## Crystals of space group Pm-3m that contain nitrogen: lattice parameter a, Young's modulus and Poisson's ratio

The table below lists the lattice parameter a, Young's modulus and Poisson's ratio of 11 crystals of space group Pm-3m that contain nitrogen, as calculated with PBEsol in the unnamed code.

```
crystal,a (Å),Young's modulus (GPa),Poisson's ratio
V3CdN,3.9632,141.97,0.39
Y3CuN,4.6860,107.16,0.30
Hf3InN4,4.5593,302.17,0.29
La3ScN,5.0871,87.06,0.26
Zr4AsN3,4.8178,296.37,0.26
Hf3CdN4,4.5488,375.25,0.25
Zr3HfN4,4.5395,411.05,0.25
ThY3N4,4.9385,279.34,0.24
Hf3VN4,4.4341,429.37,0.24
Zr4C3N,4.6408,440.59,0.20
HoY3N4,4.8430,304.27,0.20
```

- At the upper end of the range of Young's moduli stands Zr4C3N with 440.59 GPa, and at the lower end La3ScN with 87.06 GPa.
- A higher Poisson's ratio is usually accompanied by a lower Young's modulus in this table.
- Not every pair follows the trend. V3CdN, whose Poisson's ratio is higher than that of La3ScN (0.39 versus 0.26), has a Young's modulus of 141.97 GPa, which is higher than the 87.06 GPa found for La3ScN.
- Hf3InN4 and ThY3N4 also run against the tendency: the Poisson's ratio is higher for Hf3InN4, at 0.29 compared with 0.24, while the Young's modulus of Hf3InN4, 302.17 GPa, is higher than that of ThY3N4, 279.34 GPa.
- Splitting the table into the 4 crystals that contain hafnium and the remainder gives mean Young's moduli of 379.46 GPa and 236.68 GPa, respectively.